# Mean nearest-neighbour distance, maximum zone-centre phonon frequency without LO shift and minimum optical phonon frequency of crystals that contain nitrogen

The following table gathers the mean nearest-neighbour distance, maximum zone-centre phonon frequency without LO shift and minimum optical phonon frequency of 13 crystals that contain nitrogen. All values come from calculations with PET-OMAD-S+D3(BJ), carried out in UPET.

| crystal | structure | mean nearest-neighbour distance (Å) | max. phonon at Γ, no LO shift (cm⁻¹) | min. optical phonon at Γ (cm⁻¹) |
|---|---|---|---|---|
| GaBN2 | P-4m2 | 1.6944 | 932.58 | 329 |
| NbN | I4_1md | 2.1951 | 547.65 | 195 |
| YSc2AlN4 | Cm | 2.1414 | 668.47 | 187 |
| MgSnN2 | I-42d | 2.0666 | 648.51 | 159 |
| ScAl2GaN4 | R-3m | 2.0651 | 762.46 | 136 |
| Sc3Ga2N5 | C2/m | 2.1318 | 682.06 | 132 |
| Hf2SN2 | P-3m1 | 2.2212 | 634.51 | 121 |
| YScAl2N4 | R-3m | 2.1352 | 724.54 | 114 |
| YSc2InN4 | P4mm | 2.2073 | 622.40 | 111 |
| Al3AsPN | P3m1 | 2.1311 | 679.86 | 73 |
| H2C4SN | P2_1/c | 1.2712 | 3103.96 | 32 |
| GaInAsN | P3m1 | 2.1676 | 613.56 | 25 |
| InB5N6 | P-62m | 1.5136 | 1524.62 | -178 |

The table suggests that the maximum zone-centre phonon frequency without LO shift generally runs against the mean nearest-neighbour distance: crystals whose mean nearest-neighbour distance is larger mostly have a maximum zone-centre phonon frequency without LO shift that is lower. YScAl2N4 is one case that doesn't fit. Its mean nearest-neighbour distance of 2.1352 Å is larger than the 2.0666 Å of MgSnN2. Its maximum zone-centre phonon frequency without LO shift of 724.54 cm⁻¹ is higher than the 648.51 cm⁻¹ of MgSnN2. We see the same kind of departure in Hf2SN2 and NbN. Of the two, Hf2SN2 has the larger mean nearest-neighbour distance, with 2.2212 Å against 2.1951 Å for NbN, and yet the maximum zone-centre phonon frequency without LO shift of Hf2SN2, 634.51 cm⁻¹, is higher than that of NbN, 547.65 cm⁻¹. The mean nearest-neighbour distance ranges from 1.2712 Å for H2C4SN up to 2.2212 Å for Hf2SN2.

The phonon table uses negative numbers to mark imaginary frequencies. Wherever such a value appears, the structure is not stable in this form. Whether all of these crystals can be made is not something calculations of this kind reveal, and some exist only on paper.